The table below lists the density, formation energy and lattice parameter a of 6 crystals of space group P-43m that contain phosphorus, which I calculated with PET-MAD-S 1.6+D3(BJ) in UPET.

| crystal | density (g/cm³) | formation energy (eV/atom) | a (Å) |
|---|---|---|---|
| Al4AsP3 | 2.753 | -0.682 | 5.500 |
| Al4As3P | 3.433 | -0.622 | 5.603 |
| Al4SbP3 | 3.009 | -0.523 | 5.626 |
| Ga3InP4 | 4.378 | -0.456 | 5.538 |
| GaIn3P4 | 4.671 | -0.382 | 5.762 |
| Al4Sb3P | 3.933 | -0.293 | 5.971 |

Of the crystals in the table, Al4Sb3P has the largest lattice parameter a (5.971 Å) and Al4AsP3 the smallest (5.500 Å). In general, the formation energy is higher where the lattice parameter a is larger, though not in every case. This does not hold for Al4As3P and Ga3InP4. Although the lattice parameter a of Al4As3P is larger (5.603 Å compared with 5.538 Å), its formation energy of -0.622 eV/atom is lower than the -0.456 eV/atom of Ga3InP4.